Listed below are the density of states near the Fermi level, mean nearest-neighbour distance and work function of 9 films that contain bismuth, as calculated using PBE and the Quantum ESPRESSO 7.5 code.

```
crystal          crystal structure                     film  DOS within 0.2 eV of the Fermi level (states/eV per atom)  mean nearest-neighbour distance (Å)  work function (eV)
BaLaBi(010)                   Imm2                   10.4 Å                                                      1.209                                 3.45                 2.5
SrLaBi(100)                 I4/mmm                    4.9 Å                                                      2.054                                 3.37                 2.7
InBi(100)                        –  10 Å, Bi at the surface                                                      0.400                                 3.18                 3.9
BaHfBiSb(11-20)                R3m                    6.6 Å                                                      0.864                                 3.04                 3.3
TlBi(110)              zinc blende                    7.4 Å                                                      0.204                                 3.02                 4.2
AlInBi2(11-20)                R-3m                    6.4 Å                                                      0.759                                 2.93                 4.0
MgSnBi2(11-20)                 R3m                    7.3 Å                                                      0.691                                 2.91                 4.5
Au3Bi(100)                    Pmmn                    9.3 Å                                                      0.377                                 2.84                 4.6
NiBi2(001)                    C2/m                   21.8 Å                                                      0.523                                 2.69                 4.0
```

Crystals with a larger work function tend to have a smaller mean nearest-neighbour distance. Not all crystals follow this pattern. The work function is larger for MgSnBi2(11-20) (4.5 eV) than for NiBi2(001) (4.0 eV), whereas the mean nearest-neighbour distance of MgSnBi2(11-20) (2.91 Å) is larger than that of NiBi2(001) (2.69 Å). The work function ranges from 2.5 eV for BaLaBi(010) to 4.6 eV for Au3Bi(100).